Results for crystals that contain sulfur: band gap and effective hole mass

Listed here are the band gap and effective hole mass of 7 crystals that contain sulfur. Each value was computed with WC in SIESTA. The structures were not relaxed with the method used here. They were relaxed with PBE+D3(BJ) first.

| crystal | structure | band gap (eV) | hole mass (mₑ) |
|---|---|---|---|
| ZrHf3S8 | P2/m | 0.68 | 0.62 |
| Hf3SnS8 | P2/m | 0.30 | 0.62 |
| PtSnS4 | P-3m1 | 0.50 | 1.29 |
| WSeS | R3m | 0.82 | 0.68 |
| Hf3TiS8 | P2/m | 0.31 | 0.57 |
| Hf3PtS8 | P2/m | 0.80 | 0.58 |
| W2Mo2SeS7 | Pm | 0.74 | 0.71 |

In this table, the band gap does not clearly track the effective hole mass.

With WC, calculated band gaps tend to be smaller than measured values.